**Calculated bulk modulus, maximum zone-centre phonon frequency without LO shift, minimum optical phonon frequency and band gap of crystals of space group I-4m2 that contain antimony**

The table below lists bulk modulus, maximum zone-centre phonon frequency without LO shift, minimum optical phonon frequency and band gap for 7 crystals of space group I-4m2 that contain antimony. All values were calculated at the PBEsol level with GPAW 26.7.0.

| crystal | bulk modulus (GPa) | max. phonon at Γ, no LO shift (cm⁻¹) | min. optical phonon at Γ (cm⁻¹) | band gap (eV) |
|---|---|---|---|---|
| Al3SbAs2 | 65.20 | 366 | 67.6 | 1.1 |
| Al2GaSbAs2 | 64.47 | 365 | 63.9 | 0.9 |
| Al2BSbAs2 | 76.46 | 561 | 57.0 | 0.2 |
| Al2GaSb3 | 53.91 | 334 | 55.2 | 0.7 |
| Ga2InSbAs2 | 58.95 | 242 | 53.0 | 0.0 |
| Ga2InSb3 | 48.53 | 210 | 41.6 | 0.0 |
| GaIn2SbAs2 | 54.90 | 234 | 39.2 | 0.0 |

There is a tendency for the maximum zone-centre phonon frequency without LO shift to be higher in crystals whose bulk modulus is higher, with some exceptions. A counterexample is Ga2InSbAs2 against Al2GaSb3: its bulk modulus is higher (58.95 GPa against 53.91 GPa), but its maximum zone-centre phonon frequency without LO shift of 242 cm⁻¹ is lower than the 334 cm⁻¹ of Al2GaSb3. The mean bulk modulus is 54.13 GPa over the 3 crystals that contain indium and 65.01 GPa over all other entries. At the upper end of the bulk modulus range is Al2BSbAs2 with 76.46 GPa. At the lower end is Ga2InSb3 with 48.53 GPa.

Not all of these crystals are known to be obtainable, and calculations of this kind cannot settle this. Some exist only on paper.